# Computed formation energy and mean nearest-neighbour distance across a set of crystals of space group Pmmm

For each of 14 crystals of space group Pmmm, the following table gives the formation energy and mean nearest-neighbour distance as calculated with PBE in CP2K.

```
crystal     formation energy (eV/atom)  mean nearest-neighbour distance (Å)
TaNb3P4                          -0.61                                2.512
NbWO4                            -2.17                                2.001
Al2GaInNi4                       -0.39                                2.519
LiInS2                           -0.59                                2.563
ZrTi3Si4                         -0.51                                2.643
HfNbSi2                          -0.40                                2.660
LiGaS2                           -0.62                                2.425
Y2ScInN4                         -1.26                                2.359
Ti3Al5                           -0.42                                2.765
IrWO4                            -1.32                                1.975
ZnAlCuAs2                         0.16                                2.567
Zr2HfTaSi4                       -0.45                                2.681
Zr2SiGe                          -0.58                                2.753
HfTi2MoSi4                       -0.38                                2.594
```

With 2.765 Å, Ti3Al5 shows the largest mean nearest-neighbour distance in the table, while the smallest mean nearest-neighbour distance, 1.975 Å, belongs to IrWO4. There is a general tendency for the formation energy to be higher where the mean nearest-neighbour distance is larger. This does not hold for Zr2SiGe compared with Al2GaInNi4. With a larger mean nearest-neighbour distance, 2.753 Å versus 2.519 Å, Zr2SiGe nonetheless has a lower formation energy, -0.58 eV/atom versus -0.39 eV/atom.